Results for crystals of three elements: formation energy and mean nearest-neighbour distance

Computed values of the formation energy and mean nearest-neighbour distance are given for 10 crystals of three elements. We used PBE within VASP.

```
crystal,structure,formation energy (eV/atom),mean nearest-neighbour distance (Å)
Pb2SbCl,P4/mmm,-0.3217,3.131
LiSbTe2,R-3m,-0.4456,3.048
Cu5AgSn2,Pmm2,0.0257,2.678
Ti2PdSi3,C222,-0.4629,2.571
HgPt5P,P4/mmm,-0.2003,2.548
AlIn2As3,Cc,-0.3173,2.546
KMnS2,C2/c,-0.9055,2.470
Zr2Hf3C5,C2/m,-0.9755,2.328
Ta5NbN6,Imm2,-1.1802,2.095
Li3TaO4,Pmn2_1,-2.5131,1.913
```

A larger mean nearest-neighbour distance usually goes with a higher formation energy in this set. LiSbTe2 and HgPt5P form an exception. LiSbTe2 leads in mean nearest-neighbour distance, with 3.048 Å against 2.548 Å. Its formation energy is lower nonetheless, with -0.4456 eV/atom against -0.2003 eV/atom. The trend likewise fails for Pb2SbCl and Cu5AgSn2. With 3.131 Å against 2.678 Å, Pb2SbCl has the larger mean nearest-neighbour distance. The formation energy of Pb2SbCl (-0.3217 eV/atom) is still lower than that of Cu5AgSn2 (0.0257 eV/atom).